## Minimum direct gaps of crystals that contain phosphorus

We begin with a table of 16 crystals that contain phosphorus and their minimum direct gaps. The values come from calculations with r2SCAN, carried out in VASP. The mean atomic mass follows from the formula alone, so it is not among the calculated results.

| crystal | structure | minimum direct gap (eV) | mean atomic mass (u) |
|---|---|---|---|
| In5AsP4 | Cm | 0.8 | 77.29 |
| Ga4In3As5P2 | R3m | 0.4 | 75.71 |
| Ga2InSbP2 | Imm2 | 0.4 | 73.00 |
| Ga4SbAsP2 | Amm2 | 0.4 | 67.19 |
| Ga4As3P | I-42m | 1.3 | 66.83 |
| BaZn2P2 | I4/mmm | 0.6 | 66.01 |
| Ga3As2P | P3m1 | 1.3 | 65.00 |
| Zn2PHSe5 | P-1 | 2.1 | 61.96 |
| Al4Sb2AsP | P3m1 | 0.7 | 57.17 |
| SrMg2AsP | P4mm | 2.1 | 48.43 |
| ZrP2S6 | Fdd2 | 2.4 | 38.39 |
| Al3Ga2P5 | Cm | 2.4 | 37.53 |
| Mg4PCl5 | P-62m | 3.4 | 30.54 |
| Na3AlP2 | Ibam | 2.2 | 26.32 |
| Na6AsPO8 | P23 | 4.1 | 23.24 |
| B4PN3 | Amm2 | 0.8 | 14.53 |

There is a tendency in the table for the mean atomic mass to be lower where the minimum direct gap is larger. We should not read too much into this tendency. For ZrP2S6 the minimum direct gap is 2.4 eV and for B4PN3 it is 0.8 eV, so ZrP2S6 has the larger minimum direct gap. Its mean atomic mass, however, is higher, at 38.39 u against 14.53 u.